# Table of minimum direct gap, density and mean nearest-neighbour distance for crystals that contain indium

The table below lists the minimum direct gap, density and mean nearest-neighbour distance of 9 crystals that contain indium, calculated with PBE+D3 in VASP.

```
crystal,structure,minimum direct gap (eV),density (g/cm³),mean nearest-neighbour distance (Å)
InTe,P6_3/mmc,0.17,5.5,2.829
InSe,P-6m2,0.23,5.4,2.667
InSe,P6_3/mmc,0.28,5.3,2.667
GaIn2N3,P-3m1,0.51,8.1,2.248
NaInSe2,R-3m,1.28,5.1,2.836
AlInP2,R3m,1.55,3.7,2.413
Al3Ga2InP6,P31m,1.65,3.4,2.383
LaIn2BiO6,P-3m1,2.36,7.1,2.189
AlInO3,R3c,2.36,6.1,1.942
```

The crystals NaInSe2 and AlInO3 mark the two ends of the range in mean nearest-neighbour distance, with 2.836 Å and 1.942 Å, respectively. As a rule, though not without exceptions, a larger mean nearest-neighbour distance is accompanied by a smaller minimum direct gap. A counterexample is provided by NaInSe2 and InSe (P-6m2). The former has the larger mean nearest-neighbour distance, 2.836 Å as opposed to 2.667 Å, but the larger minimum direct gap, 1.28 eV as opposed to 0.23 eV.